**Elastic constant C11, maximum zone-centre phonon frequency without LO shift, band gap and formation energy of crystals that contain calcium**

This table gives calculated values of the elastic constant C11, maximum zone-centre phonon frequency without LO shift, band gap and formation energy for 12 crystals that contain calcium. The calculations used PBEsol as implemented in the unnamed code.

| crystal | C11 (GPa) | max. phonon at Γ, no LO shift (cm⁻¹) | band gap (eV) | formation energy (eV/atom) |
|---|---|---|---|---|
| CaMgZnO3 (P3m1) | 157.82 | 609.0 | 1.87 | -2.23 |
| CaInAsSe (R3m) | 62.01 | 219.8 | 0.38 | -0.86 |
| SrCaHf2O6 (Fm-3m) | 371.52 | 883.0 | 3.68 | -3.31 |
| CaCuN (P6_3/mmc) | 208.53 | 284.3 | 0.00 | -0.27 |
| CaCdBiF (P4/nmm) | 88.85 | 217.2 | 0.21 | -1.61 |
| CaMgSi2Ge2 (R3m) | 122.96 | 404.5 | 0.00 | -0.22 |
| CaRu2O6 (P-31m) | 229.40 | 632.8 | 0.00 | -1.50 |
| CaCu2 (I4/mmm) | 85.28 | 217.7 | 0.00 | 0.04 |
| Ca6PbBiN2 (Fm-3m) | 110.76 | 387.7 | 0.00 | -0.97 |
| Ca2In3As3 (P4mm) | 72.98 | 213.1 | 0.00 | -0.46 |
| Ca5Br8Cl2 (P4/n) | 63.34 | 227.8 | 4.23 | -2.23 |
| Ca2Ni2O5 (P4/mmm) | 254.09 | 601.5 | 0.00 | -1.77 |

The elastic constant C11 ranges from 62.01 GPa for CaInAsSe to 371.52 GPa for SrCaHf2O6. On the whole, the elastic constant C11 and the maximum zone-centre phonon frequency without LO shift rise together: where the elastic constant C11 is higher, the maximum zone-centre phonon frequency without LO shift is mostly higher too. One counterexample is CaCdBiF, whose elastic constant C11 of 88.85 GPa is higher than that of Ca5Br8Cl2 (63.34 GPa), although its maximum zone-centre phonon frequency without LO shift, 217.2 cm⁻¹, is lower than the 227.8 cm⁻¹ of Ca5Br8Cl2. The same holds for CaCuN and CaMgSi2Ge2: although CaCuN has a higher elastic constant C11, 208.53 GPa compared with 122.96 GPa, its maximum zone-centre phonon frequency without LO shift (284.3 cm⁻¹) is lower than that of CaMgSi2Ge2 (404.5 cm⁻¹). Taking the 4 crystals that contain oxygen as a group, their mean elastic constant C11 is 253.21 GPa. The remaining crystals average 101.84 GPa.